Calculations with PBEsol in the unnamed plane-wave code give the volume per atom, maximum zone-centre phonon frequency without LO shift and minimum optical phonon frequency of 11 crystals that contain carbon. The table collects the results.

| crystal | structure | volume per atom (Å³) | max. phonon at Γ, no LO shift (cm⁻¹) | min. optical phonon at Γ (cm⁻¹) |
|---|---|---|---|---|
| Nb2GaC | P6_3/mmc | 14.175 | 657 | 83 |
| Ag2BC2 | I4/mmm | 12.193 | 1463 | 32 |
| TiNbCN | Pmm2 | 10.532 | 600 | 134 |
| HfAlCN | P3m1 | 11.017 | 660 | 89 |
| BeCN2 | I-42d | 6.074 | 1084 | 605 |
| TaNbC2 | P-6 | 11.930 | 785 | 99 |
| Si7PbC8 | P3m1 | 11.175 | 934 | 61 |
| Mg3RuC4 | Immm | 11.041 | 1423 | -102 |
| CuCSN | P6_3mc | 16.602 | 2167 | 30 |
| TiNb2CN2 | I4/mmm | 10.383 | 726 | 136 |
| Si7C | P3m1 | 17.442 | 711 | 77 |

Among these crystals, the volume per atom of Si7C is largest, namely 17.442 Å³. That of BeCN2 is smallest, namely 6.074 Å³. An inverse trend is visible. Crystals with a larger volume per atom mostly show a lower minimum optical phonon frequency. Nb2GaC is an exception. Its volume per atom is larger than that of Mg3RuC4 (14.175 Å³ against 11.041 Å³). Yet its minimum optical phonon frequency, 83 cm⁻¹, is higher than that of Mg3RuC4, -102 cm⁻¹. Si7C is a further exception. Its volume per atom is larger than that of Ag2BC2, 17.442 Å³ against 12.193 Å³. Yet its minimum optical phonon frequency is higher, 77 cm⁻¹ against 32 cm⁻¹. By convention, imaginary phonon frequencies appear in the table with a negative sign. Such a frequency means that this form of the structure is not stable.